The table below gives the density of states near the Fermi level, degree of spin polarisation near the Fermi level and maximum atomic spin moment of 7 crystals of space group P4/mmm, calculated with LAK in VASP 6.6.1. Prior to these calculations, all structures had been relaxed using PBE. Of the quantities tabulated, only the mean atomic mass is obtained from the formula rather than calculated.

| crystal | mean atomic mass (u) | DOS within 0.2 eV of the Fermi level (states/eV per atom) | degree of spin polarisation (%) | max. spin moment of an atom (μB) |
|---|---|---|---|---|
| Sr2TaVO6 | 50 | 0.113 | 100.00 | 1.794 |
| Sr2FePtO6 | 52 | 0.366 | 42.46 | 3.685 |
| Fe3Co | 57 | 0.355 | 35.14 | 2.859 |
| TaFeSn2O6 | 57 | 0.029 | 20.48 | 4.193 |
| TaFePb2O6 | 75 | 0.044 | 35.02 | 4.192 |
| TaCo6W | 90 | 0.297 | 80.82 | 0.837 |
| NdSn2Pb | 147 | 0.912 | 50.04 | 3.215 |

The largest maximum atomic spin moment in the table belongs to TaFeSn2O6 (4.193 μB). The smallest maximum atomic spin moment belongs to TaCo6W (0.837 μB). On balance, a larger maximum atomic spin moment goes with a lower degree of spin polarisation near the Fermi level in this set. An exception is Sr2TaVO6 compared with TaCo6W: although the maximum atomic spin moment of Sr2TaVO6 is larger (1.794 μB against 0.837 μB), its degree of spin polarisation near the Fermi level is higher (100.00 % against 80.82 %). Splitting the table, the 4 entries that contain iron average 3.732 μB in maximum atomic spin moment, compared with 1.949 μB for the others.